Results for crystals of space group Cm: band gaps

The table below lists the band gaps of 11 crystals of space group Cm, which I calculated with vdW-DF-cx in VASP 6.6.1. The crystal structures had been relaxed with PBE+D3(BJ) before these calculations. The mean atomic mass did not need a calculation and simply followed from the chemical formula.

| crystal | band gap (eV) | mean atomic mass (u) |
|---|---|---|
| Si2AsP | 0.65 | 40.5 |
| NbWMo2S8 | 0.00 | 60.4 |
| HfSnSeS3 | 0.00 | 78.7 |
| TaMoAs2Cl2 | 0.00 | 82.9 |
| ReMoSe2S2 | 0.00 | 84.0 |
| BiSbS3 | 0.56 | 85.4 |
| W2MoSe3S3 | 0.83 | 88.5 |
| In3Se2S | 0.42 | 89.1 |
| NbWSe4 | 0.00 | 98.8 |
| Sc2BiSbTe2Se4 | 0.39 | 99.2 |
| GaIn3Te2Se2 | 0.16 | 103.4 |

I could not see any clear link between the mean atomic mass and the band gap in these results. A close pair in mean atomic mass was ReMoSe2S2 and BiSbS3, at 84.0 u and 85.4 u. Their band gap was not close at all: 0.00 eV and 0.56 eV.